The following distance to the site's neighbours and substitution energy of 7 germanium-doped crystals that contain nitrogen come from calculations I ran in VASP with PBEsol.

| crystal | crystal structure | defect | mean distance to neighbours (Å) | substitution energy (eV) |
|---|---|---|---|---|
| Sc2Al3InN6 | P31m | Ge-doped, cell of 36 atoms | 2.410 | 4.716 |
| Ga6PN5 | P3m1 | Ge-doped, cell of 36 atoms | 2.277 | 3.648 |
| AlIn2N3 | P3m1 | Ge-doped, cell of 24 atoms | 1.986 | 2.759 |
| AlGaPN | P3m1 | Ge-doped, cell of 36 atoms | 2.104 | 1.285 |
| ScAl2InN4 | R3m | Ge-doped, cell of 32 atoms | 2.187 | 0.663 |
| Ga4AsN3 | P-43m | Ge-doped, cell of 32 atoms | 2.032 | 0.457 |
| AlGa3In2N6 | Cm | Ge-doped, cell of 36 atoms | 1.907 | 0.263 |

Crystals with a larger distance to the site's neighbours mostly have a higher substitution energy as well. Ge-doped ScAl2InN4 and Ge-doped AlIn2N3 go against this: Ge-doped ScAl2InN4 has the larger distance to the site's neighbours of the two (2.187 Å against 1.986 Å), yet its substitution energy is lower (0.663 eV against 2.759 eV). I find the largest value of distance to the site's neighbours for Ge-doped Sc2Al3InN6, 2.410 Å, and the smallest for Ge-doped AlGa3In2N6, 1.907 Å. I treat the defects as neutral and give their energies for atoms exchanged with the pure elements.